**Results for point defects in crystals that contain copper: substitution energy, distance to the site's neighbours and change in volume per atom**

This table gives calculated values of the substitution energy, distance to the site's neighbours and change in volume per atom for 8 point defects in crystals that contain copper. All calculations were carried out with r2SCAN in the unnamed code.

\begin{tabular}{lrrrrr}
\hline
crystal & crystal structure & defect & substitution energy (eV) & mean distance to neighbours (Å) & change in volume (\%) \\
\hline
AlCuPt2 & P4/mmm & Ag-doped, cell of 32 atoms & 0.91 & 2.758 & 1.340 \\
TiAlCu2 & Heusler & Ta-doped, cell of 32 atoms & 1.11 & 2.622 & 0.449 \\
CuSn & NiAs type & Ni-doped, cell of 32 atoms & -0.54 & 2.605 & -0.686 \\
Ti2CuSb3 & P-4m2 & As-doped, cell of 24 atoms & -0.40 & 2.729 & -1.375 \\
SrCa2Cu3O6 & Cmmm & Cl-doped, cell of 24 atoms & 1.91 & 2.189 & 5.755 \\
AlCuSe2 & I-42d & Sn-doped, cell of 32 atoms & 3.32 & 2.590 & 1.680 \\
Cu2ZnSnS4 & I-4 & Ge-doped, cell of 32 atoms & 2.57 & 2.574 & 2.234 \\
InCuO2 & R-3m & Ga-doped, cell of 28 atoms & -0.44 & 2.017 & -3.129 \\
\hline
\end{tabular}

Crystals with a higher substitution energy tend to have a larger change in volume per atom as well, although the trend is not perfect. The trend does not hold everywhere. Compare Sn-doped AlCuSe2 and Cl-doped SrCa2Cu3O6, with a substitution energy of 3.32 eV and 1.91 eV respectively. Although Sn-doped AlCuSe2 has the higher substitution energy, its change in volume per atom of 1.680 % is smaller than the 5.755 % found for Cl-doped SrCa2Cu3O6. The substitution energy ranges from −0.54 eV for Ni-doped CuSn to 3.32 eV for Sn-doped AlCuSe2. The defect energies are for neutral defects, with atoms exchanged with the pure elements.